The following table gives the density of states near the Fermi level and degree of spin polarisation near the Fermi level for 18 crystals that contain vanadium. These values come from rev-vdW-DF2 calculations carried out in VASP 6.6.1.

\begin{tabular}{lrrr}
\hline
crystal & structure & DOS within 0.2 eV of the Fermi level (states/eV per atom) & degree of spin polarisation (\%) \\
\hline
VMoSe4 & P-6m2 & 0.272 & 28.28 \\
VSbS3 & P3m1 & 0.287 & 96.58 \\
VMoTe2Se2 & P-6m2 & 0.326 & 19.50 \\
HfVSe2S2 & P3m1 & 0.328 & 74.75 \\
ZrVMoS6 & P3m1 & 0.362 & 26.40 \\
ZrVSnSe6 & P3m1 & 0.379 & 62.84 \\
VWSeS3 & P3m1 & 0.382 & 40.54 \\
VMoCl4 & P2/m & 0.388 & 54.40 \\
VPt2Se6 & P-3m1 & 0.405 & 67.33 \\
VSnSe2S2 & P3m1 & 0.416 & 77.50 \\
TiVSe3S & P3m1 & 0.430 & 19.04 \\
V2Te3Se & P3m1 & 0.478 & 26.56 \\
VPtSe3S & P3m1 & 0.480 & 75.90 \\
VMnBr2N2 & P-6m2 & 0.489 & 33.02 \\
VSiSnC & P3m1 & 0.556 & 45.06 \\
VAsI & P-6m2 & 0.699 & 82.85 \\
VFeS2F2 & Pmm2 & 0.789 & 9.23 \\
V2SbTe2 & P6\_3/mmc & 0.808 & 52.13 \\
\hline
\end{tabular}

The density of states near the Fermi level and the degree of spin polarisation near the Fermi level show no clear relation in this set. Although their density of states near the Fermi level is almost equal, at 0.326 states/eV per atom for VMoTe2Se2 and 0.328 states/eV per atom for HfVSe2S2, the two differ clearly in degree of spin polarisation near the Fermi level: 19.50 % against 74.75 %. Values of the density of states near the Fermi level lie between 0.272 states/eV per atom, for VMoSe4, and 0.808 states/eV per atom, for V2SbTe2. Whether each of these crystals can be synthesised is not established by such calculations. Some of them exist only on paper.